## The density of states near the Fermi level and substitution energy of point defects in crystals that contain silicon

This table gives the density of states near the Fermi level and substitution energy of 15 point defects in crystals that contain silicon. The figures were calculated, using PBEsol within the unnamed code.

```
crystal     crystal structure                      defect  DOS within 0.4 eV of the Fermi level (states/eV per atom)  substitution energy (eV)
NiSi2                fluorite  Pb-doped, cell of 48 atoms                                                        0.4                       6.2
WSi2                   I4/mmm  Ge-doped, cell of 27 atoms                                                        0.2                       5.0
TaSi4C5                  P3m1  Bi-doped, cell of 40 atoms                                                        0.2                       4.0
CoSi2                fluorite  In-doped, cell of 48 atoms                                                        0.3                       4.0
Ta5Si3                 I4/mcm  In-doped, cell of 32 atoms                                                        0.3                       2.0
BaPtSi3                  I4mm  Ag-doped, cell of 25 atoms                                                        0.3                       2.0
VSiC2                    P3m1  Ga-doped, cell of 48 atoms                                                        0.4                       1.3
UOs2Si2                I4/mmm  As-doped, cell of 40 atoms                                                        1.2                       0.8
TiSi2                    Cmcm  Nb-doped, cell of 30 atoms                                                        0.3                       0.4
Ni3Si              Cu3Au type  Cu-doped, cell of 32 atoms                                                        0.5                       0.4
Sc5Si3               P6_3/mcm  Hf-doped, cell of 48 atoms                                                        0.7                       0.2
ThLaPt4Si4               Cmmm  As-doped, cell of 30 atoms                                                        0.4                       0.1
Si5Ge6Pb                 P3m1   P-doped, cell of 36 atoms                                                        0.2                      -0.2
WMoSi2Ge2                Amm2  Zr-doped, cell of 36 atoms                                                        0.3                      -0.3
Si3Ge3SnC                Pmm2   N-doped, cell of 32 atoms                                                        0.2                      -1.7
```

The substitution energy and the density of states near the Fermi level show no obvious connection across these crystals. Averaged over the 3 crystals that contain germanium, the substitution energy is -0.7 eV. For the remaining crystals it is 2.2 eV. For the substitution energy, the extremes are Pb-doped NiSi2 (6.2 eV) and N-doped Si3Ge3SnC (-1.7 eV), the former being the highest and the latter the lowest. Defect energies are for neutral defects, with atoms exchanged with the pure elements.